### Minimum direct gaps for a set of crystals that contain fluorine

I run HSE06 calculations in VASP 6.6.1 for 8 crystals that contain fluorine, and the table shows the resulting minimum direct gaps. I relaxed the crystal structures beforehand with r2SCAN, a different method from the one behind these values. I include the mean atomic mass for comparison, but it comes straight from the formula, not from the calculations.

| crystal | minimum direct gap (eV) | mean atomic mass (u) |
|---|---|---|
| Li2TiF6 (P4_2/mnm) | 6.67 | 19.5 |
| NaF (rock salt) | 8.68 | 21.0 |
| Na3InF6 (Fm-3m) | 7.01 | 29.8 |
| ScAgF4 (R-3m) | 4.57 | 38.1 |
| BaLiF3 (cubic perovskite) | 8.79 | 40.3 |
| Rb2NaRhF6 (Fm-3m) | 4.48 | 41.1 |
| CuF (wurtzite) | 2.33 | 41.3 |
| LaSeF (P6_3/mmc) | 2.66 | 79.0 |

Crystals with a higher mean atomic mass mostly have a smaller minimum direct gap, though not without exception. BaLiF3 and Li2TiF6 go against this: BaLiF3 has the higher mean atomic mass (40.3 u against 19.5 u), yet its minimum direct gap is larger, 8.79 eV against 6.67 eV. The minimum direct gap ranges from 2.33 eV for CuF up to 8.79 eV for BaLiF3. Nearly the same mean atomic mass, 40.3 u for BaLiF3 and 41.1 u for Rb2NaRhF6, comes here with clearly different values of minimum direct gap: 8.79 eV and 4.48 eV.